The table lists the outward shift of the neighbours and maximum shift of a host atom of 6 zinc vacancies, all calculated with r2SCAN+rVV10 in the unnamed plane-wave code.

```json
[
  {"crystal": "ZnO", "crystal structure": "P4_2/mnm", "defect": "Zn vacancy, +3% biaxial strain in the (001) plane, cell of 31 atoms", "mean outward shift of neighbours (Å)": 0.26, "max. shift of a host atom (Å)": 0.364},
  {"crystal": "Zn2SeS", "crystal structure": "P3m1", "defect": "Zn vacancy (site 4 of 6), cell of 47 atoms", "mean outward shift of neighbours (Å)": -0.07, "max. shift of a host atom (Å)": 0.230},
  {"crystal": "MgZn2Cd2Te5", "crystal structure": "R3m", "defect": "Zn vacancy (site 1 of 2), cell of 29 atoms", "mean outward shift of neighbours (Å)": -0.08, "max. shift of a host atom (Å)": 0.207},
  {"crystal": "Mg6Zn2BN", "crystal structure": "P4/mmm", "defect": "Zn vacancy, cell of 39 atoms", "mean outward shift of neighbours (Å)": 0.11, "max. shift of a host atom (Å)": 0.182},
  {"crystal": "ZnHgSeS", "crystal structure": "P3m1", "defect": "Zn vacancy (next to 3 S and 1 Se), cell of 31 atoms", "mean outward shift of neighbours (Å)": -0.01, "max. shift of a host atom (Å)": 0.171},
  {"crystal": "Zn2SiO4", "crystal structure": "I-42d", "defect": "Zn vacancy, cell of 27 atoms", "mean outward shift of neighbours (Å)": 0.09, "max. shift of a host atom (Å)": 0.110}
]
```

Across the table, the maximum shift of a host atom and the outward shift of the neighbours vary without a clear pattern between them. The maximum shift of a host atom is largest for the Zn vacancy in ZnO and smallest for the Zn vacancy in Zn2SiO4: 0.364 Å against 0.110 Å.